Table of defect formation energy, maximum shift of a host atom and outward shift of the neighbours across point defects in crystals that contain carbon

This memo covers 12 point defects in crystals that contain carbon. Their defect formation energy, maximum shift of a host atom and outward shift of the neighbours come from PBEsol calculations run in VASP and are given in the table that follows.

| crystal | crystal structure | defect | defect formation energy (eV) | max. shift of a host atom (Å) | mean outward shift of neighbours (Å) |
|---|---|---|---|---|---|
| TaNbCN | R3m | C-on-N antisite, cell of 28 atoms | 1.11 | 0.0 | -0.047 |
| HfTiNbC3 | P3m1 | Nb-on-Hf antisite, cell of 24 atoms | 0.68 | 0.0 | -0.030 |
| Si5GeC6 | P3m1 | C vacancy (site 1 of 6), cell of 47 atoms | 2.30 | 0.1 | 0.000 |
| Ti2GaC | P6_3/mmc | Ga vacancy, cell of 31 atoms | 2.89 | 0.0 | 0.003 |
| TaWCN | Pmm2 | N vacancy, cell of 31 atoms | 4.45 | 0.0 | 0.009 |
| ZrNbCN | P4/mmm | Zr vacancy, +3.6% biaxial strain in the (001) plane, cell of 31 atoms | 4.84 | 0.1 | 0.028 |
| ZrHfCN | R3m | N vacancy, cell of 27 atoms | 3.29 | 0.1 | 0.064 |
| TaSiC2 | R3m | Ta vacancy, cell of 27 atoms | 3.78 | 0.1 | 0.077 |
| Hf4Al2CN | P-3m1 | Hf vacancy (next to 3 C), cell of 31 atoms | 5.89 | 0.1 | 0.093 |
| Si5GeSnC5 | P3m1 | Si vacancy (site 3 of 5), cell of 35 atoms | 5.03 | 0.4 | 0.369 |
| TiSiC2 | P6_3mc | Ti vacancy, cell of 31 atoms | 4.09 | 1.4 | 0.535 |
| VInC2 | R3m | V vacancy, cell of 27 atoms | 3.15 | 3.0 | 0.971 |

In most rows, a larger outward shift of the neighbours is paired with a larger maximum shift of a host atom. Treat this as a tendency, not a rule. The N vacancy in TaWCN and the C vacancy in Si5GeC6 go against this tendency. The outward shift of the neighbours of the N vacancy in TaWCN (0.009 Å) is larger than that of the C vacancy in Si5GeC6 (0.000 Å), yet its maximum shift of a host atom (0.0 Å) is smaller than the maximum shift of a host atom of the C vacancy in Si5GeC6 (0.1 Å). The outward shift of the neighbours spans a range from -0.047 Å for the C-on-N antisite in TaNbCN up to 0.971 Å for the V vacancy in VInC2. The defect energies are for neutral defects, with atoms exchanged against the pure elements.